**Results for crystals that contain vanadium: volume per atom, density and density of states near the Fermi level**

The table lists the volume per atom, density and density of states near the Fermi level of 14 crystals that contain vanadium, calculated with BLYP in VASP. Mean atomic mass is derived from the formula, not from the calculations.

| crystal | volume per atom (Å³) | density (g/cm³) | DOS within 0.2 eV of the Fermi level (states/eV per atom) | mean atomic mass (u) |
|---|---|---|---|---|
| V2AlC (P6_3/mmc) | 12.472 | 4.7 | 0.6 | 35 |
| VB (Cmcm) | 9.378 | 5.5 | 0.3 | 31 |
| V3Si (Pm-3n) | 13.476 | 5.6 | 1.7 | 45 |
| V4N (Pm-3m) | 12.558 | 5.8 | 1.4 | 44 |
| Zr3VC4 (Cmmm) | 12.482 | 6.2 | 0.4 | 47 |
| V3Co (Pm-3n) | 12.982 | 6.8 | 0.9 | 53 |
| V2CrFe (Heusler) | 12.390 | 7.0 | 0.6 | 52 |
| V2FeMo (Heusler) | 13.582 | 7.8 | 0.7 | 63 |
| VRh (CsCl type) | 14.773 | 8.6 | 1.6 | 77 |
| VRu (CsCl type) | 14.133 | 8.9 | 1.9 | 76 |
| VMo7 (P4/mmm) | 16.136 | 9.3 | 0.6 | 90 |
| V3Pt (Pm-3n) | 14.498 | 10.0 | 1.6 | 87 |
| V3Ir (Pm-3n) | 14.216 | 10.1 | 0.7 | 86 |
| V2FeW (Heusler) | 13.726 | 10.3 | 0.7 | 85 |

The volume per atom and the mean atomic mass tend to rise together. Where the volume per atom is larger, the mean atomic mass is mostly higher. One exception is V4N against V2CrFe: V4N has the larger volume per atom (12.558 Å³ against 12.390 Å³), yet its mean atomic mass is lower (44 u against 52 u). V3Si and V2FeW have nearly the same volume per atom (13.476 Å³ and 13.726 Å³) but clearly different mean atomic masses (45 u and 85 u). VMo7 has the largest volume per atom in the table, 16.136 Å³, and VB the smallest, 9.378 Å³.

Volumes from BLYP are usually slightly larger than measured ones. Densities are correspondingly slightly too low.